**The density of states near the Fermi level and Fermi velocity of crystals with the rock-salt structure**

Calculations with WC in GPAW provided the density of states near the Fermi level and Fermi velocity of 8 crystals with the rock-salt structure, which are listed in the table below. All calculations start from structures relaxed beforehand with r2SCAN. The column with the mean atomic mass is derived from the formula and not from any calculation.

| crystal | DOS within 0.2 eV of the Fermi level (states/eV per atom) | mean atomic mass (u) | mean Fermi velocity (×10⁵ m/s) |
|---|---|---|---|
| HgS | 0.47 | 116 | 5.5 |
| SnAs | 0.33 | 97 | 14.6 |
| InAs | 0.59 | 95 | 8.2 |
| BeTe | 0.32 | 68 | 6.8 |
| ZrC | 0.15 | 52 | 5.6 |
| BAs | 0.39 | 43 | 12.5 |
| GeC | 0.42 | 42 | 7.2 |
| VC | 0.57 | 31 | 4.6 |

Of all entries, InAs shows the highest density of states near the Fermi level and ZrC the lowest, with values of 0.59 states/eV per atom and 0.15 states/eV per atom. Here the Fermi velocity varies without clear regard to the density of states near the Fermi level.